# Mean nearest-neighbour distance, lattice parameter b and shear modulus of crystals of space group P2/m that contain sulfur

For 11 crystals of space group P2/m that contain sulfur, mean nearest-neighbour distance, lattice parameter b and shear modulus as calculated with rVV10 using the unnamed plane-wave code.

```
crystal,mean nearest-neighbour distance (Å),b (Å),shear modulus (GPa)
BiSbSe2S,2.872,4.1241,22.5
GeSeS,2.524,3.5884,18.3
PtSnS4,2.470,3.6903,27.0
MoSnS4,2.474,3.5185,25.7
Al2Si2TeS,2.414,3.9050,17.0
ZrSnS4,2.591,3.7071,19.3
As4Te4SeS,2.839,4.0226,22.4
Hf3TaSe6S2,2.618,3.6864,24.9
Sb4Te4SeS,3.018,4.2693,20.5
ZrPdS4,2.492,3.6687,20.1
Bi4Te4SeS,3.089,4.3650,19.4
```

Bi4Te4SeS tops the table in mean nearest-neighbour distance with 3.089 Å, and Al2Si2TeS comes last with 2.414 Å. Mostly, a crystal with a larger mean nearest-neighbour distance also has a larger lattice parameter b. An exception is GeSeS: its mean nearest-neighbour distance is larger than that of Al2Si2TeS (2.524 Å against 2.414 Å), yet its lattice parameter b is smaller (3.5884 Å against 3.9050 Å). Mean nearest-neighbour distance rises steadily along As4Te4SeS 2.839 Å, Sb4Te4SeS 3.018 Å, Bi4Te4SeS 3.089 Å, where one element moves down its group.